## Calculated surface energy and mean nearest-neighbour distance of films that contain oxygen

Using LAMMPS 22 Jul 2025 with rigid-ion Morse, I obtained surface energy and mean nearest-neighbour distance for 15 films that contain oxygen. These are listed in the table.

| crystal | crystal structure | film | surface energy (J/m²) | mean nearest-neighbour distance (Å) |
|---|---|---|---|---|
| BaO(110) | rock salt | 9.8 Å | 0.997 | 2.71 |
| Ba2ZrO4(100) | I4/mmm | 6.3 Å | 1.207 | 2.26 |
| Mg2ZnO3(010) | Immm | 8.6 Å | 1.075 | 2.10 |
| SnO2(100) | rutile | 12.0 Å | 2.200 | 2.01 |
| Mg4ZnO5(100) | C2/m | 8.6 Å | 2.866 | 1.99 |
| ZnSnO3(001) | C2/m | 18.0 Å | 1.066 | 1.96 |
| TiZnO3(0001) | R-3 | 13.8 Å | 0.976 | 1.92 |
| ZnO(100) | P4_2/mnm | 5.6 Å | 0.936 | 1.89 |
| CuScO2(11-20) | R-3m | 4.8 Å | 1.231 | 1.89 |
| MgGeO3(0001) | R-3 | 18.6 Å | 1.222 | 1.88 |
| GeSnO4(001) | P2_1/c | 10.2 Å | 1.947 | 1.87 |
| Cu2O(111) | Pn-3m | 12.1 Å | 0.730 | 1.84 |
| TiSiO4(010) | Cmmm | 9.6 Å | 1.782 | 1.81 |
| ZrSi3O8(010) | Cmmm | 9.5 Å | 1.957 | 1.77 |
| MgSiO3(001) | C2/c | 4.9 Å | 1.488 | 1.66 |

No clear connection between the mean nearest-neighbour distance and the surface energy shows up in these results. I find the highest surface energy for Mg4ZnO5(100) (2.866 J/m²) and the lowest for Cu2O(111) (0.730 J/m²). With mean nearest-neighbour distances of 1.89 Å and 1.87 Å, ZnO(100) and GeSnO4(001) are nearly alike in this respect, but not in surface energy, which is 0.936 J/m² and 1.947 J/m².